The data set covers 7 crystals that contain aluminium. For each of them it gives the transverse speed of sound, shear modulus, Poisson's ratio and longitudinal speed of sound, calculated with HSEsol using the unnamed code.

| crystal | transverse speed of sound (km/s) | shear modulus (GPa) | Poisson's ratio | longitudinal speed of sound (km/s) |
|---|---|---|---|---|
| LiAl2AgSe4 (I-4) | 2.1 | 19.70 | 0.33 | 4.22 |
| HfZn3AlGa2 (C2/m) | 2.8 | 56.84 | 0.24 | 4.77 |
| LiAl2AgTe4 (I-4) | 1.9 | 16.43 | 0.32 | 3.60 |
| LiAl2AgS4 (I-4) | 2.8 | 23.74 | 0.33 | 5.47 |
| HfZn3Al2Ga (C2/m) | 2.9 | 57.96 | 0.23 | 5.00 |
| HfZn3Al3 (R-3m) | 3.1 | 57.20 | 0.24 | 5.22 |
| Ta6AlNi (Pm-3) | 2.4 | 84.45 | 0.32 | 4.67 |

At the top end of the transverse speed of sound range stands HfZn3Al3 with 3.1 km/s. The bottom end is LiAl2AgTe4 with 1.9 km/s. Sorting by longitudinal speed of sound brings out a trend: the transverse speed of sound is mostly higher where the longitudinal speed of sound is higher, even if not in every case. One exception is LiAl2AgS4: its longitudinal speed of sound is higher than that of HfZn3Al2Ga (5.47 km/s against 5.00 km/s), yet its transverse speed of sound is lower, at 2.8 km/s against 2.9 km/s. Of the entries, 3 contain zinc. Their mean transverse speed of sound is 2.9 km/s, while the remaining crystals average 2.3 km/s. In the series LiAl2AgS4 2.8 km/s, LiAl2AgSe4 2.1 km/s, LiAl2AgTe4 1.9 km/s, only one element changes, moving down its group, and the transverse speed of sound falls step by step.